### Computed band gaps for a set of crystals of space group I-4

We begin with a table of 19 crystals of space group I-4 and their band gaps. The values come from calculations with PBEsol, carried out in SIESTA. The crystal structures were relaxed beforehand with r2SCAN, a different method from the one used for these values. The column with the mean atomic mass is not calculated. Its values follow from the formula of each crystal.

| crystal | mean atomic mass (u) | band gap (eV) |
|---|---|---|
| Ga2CdSe4 | 81.11 | 1.5 |
| SrCaNbGaO6 | 38.63 | 3.5 |
| Hf2SiGeO8 | 48.81 | 4.5 |
| AlGaAg2Se4 | 78.54 | 0.8 |
| Sc2TaNbO8 | 40.98 | 3.3 |
| Al2HgS4 | 54.68 | 2.2 |
| Si4Ge5Sn | 59.42 | 0.6 |
| Zr2SiGeO8 | 34.26 | 3.9 |
| CdCu2SiS4 | 49.48 | 1.5 |
| CuAgHgGeSe4 | 95.06 | 0.0 |
| Ga2HgS4 | 66.90 | 1.8 |
| CuAgHgSnTe4 | 125.14 | 0.0 |
| Cu2GeSnP4 | 55.29 | 0.0 |
| BaCaZrHfO6 | 54.31 | 3.8 |
| CuAg2AsS4 | 60.31 | 0.4 |
| Sc2AlGaN4 | 30.33 | 2.7 |
| ZrHfGe2O8 | 45.25 | 4.0 |
| In2HgS4 | 79.78 | 1.3 |
| SrCaGaSbO6 | 41.52 | 1.8 |

There is a tendency in the table for the mean atomic mass to be lower where the band gap is larger. We should not read too much into this tendency. For Ga2CdSe4 the band gap is 1.5 eV and for Cu2GeSnP4 it is 0.0 eV, so Ga2CdSe4 has the larger band gap. Its mean atomic mass, however, is higher, at 81.11 u against 55.29 u. On average, the band gap is 4.1 eV for the 3 crystals that contain hafnium and 1.6 eV for the rest. A clear trend appears in Al2HgS4 2.2 eV, Ga2HgS4 1.8 eV, In2HgS4 1.3 eV, where only one element changes down a group: the band gap decreases from each crystal to the next. With PBEsol, calculated band gaps tend to come out smaller than the measured values. Not every crystal in this list has necessarily been made, and calculations like these cannot show whether it can be. Some exist only on paper.